Crystals of two elements: Fermi velocity, basal-plane phonon-limited resistivity at 300 K and longitudinal speed of sound

This section reports calculated Fermi velocity, basal-plane phonon-limited resistivity at 300 K and longitudinal speed of sound for 9 crystals of two elements. All values come from PBEsol calculations carried out in the unnamed plane-wave code.

```
crystal	mean Fermi velocity (×10⁵ m/s)	basal-plane phonon-limited resistivity at 300 K (μΩ cm)	longitudinal speed of sound (km/s)
Pd3Mo (I4/mmm)	3.757	11.5	5.683
TiAg3 (P4/mmm)	3.880	19.2	4.256
IrRu2 (CdI2 type)	6.023	7.2	6.501
IrRu (P4/mmm)	6.979	6.0	6.265
TaMo2 (P-3m1)	7.355	4.6	5.562
SrSi2 (R-3m)	4.444	39.4	5.987
RhRu3 (P-6m2)	5.523	7.6	6.800
TiGa (P4/mmm)	4.251	12.8	5.976
CuRu3 (P-6m2)	5.192	8.5	6.260
```

Of the crystals listed, SrSi2 has the highest basal-plane phonon-limited resistivity at 300 K, at 39.4 μΩ cm, and TaMo2 the lowest basal-plane phonon-limited resistivity at 300 K, at 4.6 μΩ cm. Taken as a whole, the table suggests that a lower basal-plane phonon-limited resistivity at 300 K usually accompanies a higher Fermi velocity. An exception is SrSi2 compared with Pd3Mo: although the Fermi velocity of SrSi2 is higher (4.444 ×10⁵ m/s against 3.757 ×10⁵ m/s), its basal-plane phonon-limited resistivity at 300 K is higher (39.4 μΩ cm against 11.5 μΩ cm).